Crystals of space group R-3m and their volume per atom and minimum direct gap

The volume per atom and minimum direct gap were calculated for 15 crystals of space group R-3m. The method is PBE. The program is SIESTA 5.4.2.

```
crystal    volume per atom (Å³)  minimum direct gap (eV)
CuAg3I4                    27.3                     0.41
RbYF4                      17.7                     7.05
K4NaCl5                    30.7                     4.99
Sr2BN2Cl                   21.2                     2.98
InTlS2                     25.3                     1.00
CuRhO2                     12.1                     0.94
CaCdI2F2                   34.3                     2.52
MgZnSe2                    20.5                     0.81
YGa4N5                     10.9                     0.61
MgCdO2                     11.7                     1.62
Rb3Au3Sb2                  34.2                     1.37
Sc3GaN4                    11.1                     1.60
NaBiTe2                    33.9                     1.35
MgSiN2                      8.7                     4.80
Mg3ZnSe4                   20.9                     1.37
```

Knowing the minimum direct gap does not help to predict the volume per atom in this set. NaBiTe2 and Mg3ZnSe4 are close in minimum direct gap (1.35 eV and 1.37 eV). They are far apart in volume per atom (33.9 Å³ and 20.9 Å³). The minimum direct gap ranges from 0.41 eV for CuAg3I4 to 7.05 eV for RbYF4. Expect slightly large volumes from PBE. The densities will be slightly low.